## Computed substitution energy and change in volume per atom for calcium-doped crystals

For 15 calcium-doped crystals, the substitution energy and change in volume per atom were calculated with PET-OMAD-S using UPET, and the results are given in the table.

```
crystal    crystal structure                      defect  substitution energy (eV)  change in volume (%)
BaTaO3      cubic perovskite  Ca-doped, cell of 40 atoms                     0.644                -0.818
Y2Sc2AlN5                R3m  Ca-doped, cell of 30 atoms                     2.030                -0.075
CdSe                wurtzite  Ca-doped, cell of 36 atoms                    -2.201                 1.126
ScTlS2              P6_3/mmc  Ca-doped, cell of 32 atoms                    -2.545                -1.521
Y4ScAs5                 I4/m  Ca-doped, cell of 40 atoms                     0.571                 1.206
SrSiO3      cubic perovskite  Ca-doped, cell of 40 atoms                    -0.285                -0.800
BaZrO3      cubic perovskite  Ca-doped, cell of 35 atoms                     0.654                -0.599
ScInN2                P4/mmm  Ca-doped, cell of 32 atoms                     2.377                 1.395
LuAl2            cubic Laves  Ca-doped, cell of 24 atoms                     0.678                 1.152
CdS                 wurtzite  Ca-doped, cell of 36 atoms                    -2.435                 1.089
Au5Sn                    R32  Ca-doped, cell of 24 atoms                    -1.690                 0.447
InCuSe2                I-42d  Ca-doped, cell of 32 atoms                    -1.826                 0.866
MgIn7                  Fm-3m  Ca-doped, cell of 32 atoms                    -1.115                 0.669
YB4                   P4/mbm  Ca-doped, cell of 40 atoms                     1.087                 0.311
Mg2Si           antifluorite  Ca-doped, cell of 24 atoms                    -0.231                 2.487
```

Within this set, the substitution energy cannot be inferred from the change in volume per atom, as no clear trend connects the two. The substitution energy is highest for Ca-doped ScInN2 (2.377 eV) and lowest for Ca-doped ScTlS2 (-2.545 eV). The defect energies are stated for neutral defects, with atoms exchanged with the pure elements.